## Calculated ionisation energy and band gap of films with (111) faces that contain silicon

Each of the 6 films with (111) faces that contain silicon in the table was calculated with r2SCAN in VASP, and the columns give the resulting ionisation energy and band gap. Before these calculations, all structures had been relaxed with PBEsol.

```
crystal     crystal structure                              film  ionisation energy (eV)  band gap (eV)
Si3H(111)                   –   9 Å, H-capped, H at the surface                     5.0          1.339
Si(111)               diamond                   9.4 Å, H-capped                     5.0          1.337
Si3Cl(111)                  –  9 Å, H-capped, Cl at the surface                     5.9          1.155
Si3F(111)                   –   9 Å, H-capped, F at the surface                     6.9          1.107
Si3Br(111)                  –  9 Å, H-capped, Br at the surface                     5.5          1.100
Mg2Si(111)       antifluorite                            18.3 Å                     3.3          0.645
```

Sorting by ionisation energy gives no clear order in band gap. The band gap ranges from 0.645 eV for Mg2Si(111) to 1.339 eV for Si3H(111).